# The elastic constant C11 and Debye temperature of crystals that contain sulfur

Calculations with CHGNet 0.3.0 in the chgnet package supplied the elastic constant C11 and Debye temperature for the 20 crystals that contain sulfur listed here.

| crystal | structure | C11 (GPa) | elastic Debye temperature (K) |
|---|---|---|---|
| BaHfSO2 | P4/mmm | 226 | 328 |
| BaSnSO2 | P4/mmm | 215 | 320 |
| ZnS | rock salt | 157 | 327 |
| LaS | rock salt | 129 | 209 |
| ZrSO | P2_13 | 119 | 233 |
| HfSO | P2_13 | 112 | 215 |
| LiCrS2 | P-3m1 | 108 | 369 |
| ZnS | wurtzite | 100 | 291 |
| V3GeS4O | P-6m2 | 93 | 375 |
| ZnCu2GeS4 | I-42m | 76 | 198 |
| ZnS | zinc blende | 71 | 244 |
| HgS | rock salt | 66 | 95 |
| ZnCd3S4 | P-43m | 63 | 181 |
| Mg2SeS | P-4m2 | 62 | 182 |
| Zn2SeS | P-4m2 | 58 | 245 |
| MgS | wurtzite | 57 | 307 |
| Cd2SeS | P-4m2 | 55 | 139 |
| PtTeS | F-43m | 46 | 131 |
| CdS | zinc blende | 44 | 125 |
| MoTeS | F-43m | 24 | 85 |

The Debye temperature ranges from 85 K for MoTeS to 375 K for V3GeS4O. Crystals with a higher Debye temperature tend, on the whole, to have a higher elastic constant C11 as well.

One departure from the rule concerns MgS and LaS. Although MgS has the higher Debye temperature (307 K, compared with 209 K), its elastic constant C11 of 57 GPa is lower than the 129 GPa of LaS. A mean Debye temperature of 148 K is found for the 3 entries that contain cadmium, compared with 244 K for the rest.